### A table of ionisation energy, minimum direct gap and electron affinity for films that contain oxygen

This table gives calculated values of ionisation energy, minimum direct gap and electron affinity for 17 films that contain oxygen. The calculations were done with WC in SIESTA 5.4.2. Before these calculations, the crystal structures were relaxed with a different method, PBEsol.

```
crystal         crystal structure    film  ionisation energy (eV)  minimum direct gap (eV)  electron affinity (eV)
LaTaN2O(110)                 Fmmm   5.6 Å                    3.89                    2.043                     1.9
Ti2N2O(010)                Cmc2_1  12.0 Å                    4.42                    2.151                     2.3
La2SO2(11-20)               P-3m1   6.0 Å                    3.71                    2.455                     1.4
HfGeO4(001)                  P2/c   9.9 Å                    5.52                    2.532                     3.0
Mg3Zn2O5(110)              I4/mmm   6.4 Å                    4.60                    2.606                     2.6
LiNbO3(001)                  C2/c  19.6 Å                    5.94                    2.860                     3.1
HfTiO4(001)                  P2/c   5.1 Å                    5.89                    2.870                     3.0
SiGeN2O(001)                 P2_1   4.8 Å                    6.47                    2.888                     3.9
La2ScInO6(010)             P2_1/c   5.9 Å                    5.26                    2.961                     2.3
LiIO3(10-10)                 P6_3  18.7 Å                    6.45                    3.137                     3.4
GaPO4(100)                    I-4   7.4 Å                    8.53                    3.201                     5.3
MgSiO3(100)                  C2/m  20.7 Å                    6.54                    3.218                     3.4
SiGeO4(110)                C222_1  10.0 Å                    8.07                    3.643                     4.5
LaYO3(010)                 P2_1/m   7.5 Å                    4.09                    3.682                     0.7
SiO2(0001)                 P3_221   7.3 Å                    8.56                    3.708                     4.9
AlHO2(010)                   Pnma   5.7 Å                    7.28                    4.472                     2.8
Na2SO4(001)                  Fddd  15.4 Å                    6.84                    5.079                     1.8
```

There is a tendency here: the larger the minimum direct gap, the higher the ionisation energy. It does not hold for every pair. Compared with LiNbO3(001), LaYO3(010) has the larger minimum direct gap (3.682 eV against 2.860 eV), yet its ionisation energy of 4.09 eV is lower than the 5.94 eV of LiNbO3(001). The largest minimum direct gap in this table is that of Na2SO4(001), 5.079 eV, while the smallest is that of LaTaN2O(110), 2.043 eV.